Bulk modulus and Debye temperature in crystals that contain tantalum

The table lists the bulk modulus and Debye temperature of 10 crystals that contain tantalum, all calculated with MACE-MPA-0+D3(BJ) in MACE.

```
crystal	structure	bulk modulus (GPa)	elastic Debye temperature (K)
SrLi2TaNbO7	I4mm	118.4	519
Sr2TaBiO6	C2/m	128.5	341
Ba2TaBiO6	C2/m	133.9	306
La2TaNbO8	P2	138.9	405
Lu2TaNbO8	P2	153.0	397
TaNbSb2	Imm2	162.7	332
BaTaSbO6	F-43m	174.1	541
Sc3TaO7	Cmmm	179.1	598
Na2TaNbO6	P4/mmm	188.1	611
TaNbB2O8	I-4m2	254.6	741
```

The Debye temperature and the bulk modulus mostly go up together in this table. SrLi2TaNbO7 and TaNbSb2 break the tendency. The Debye temperature is higher for SrLi2TaNbO7 (519 K, against 332 K), while the bulk modulus is lower for SrLi2TaNbO7 (118.4 GPa, against 162.7 GPa). The bulk modulus is highest for TaNbB2O8 and lowest for SrLi2TaNbO7: 254.6 GPa against 118.4 GPa.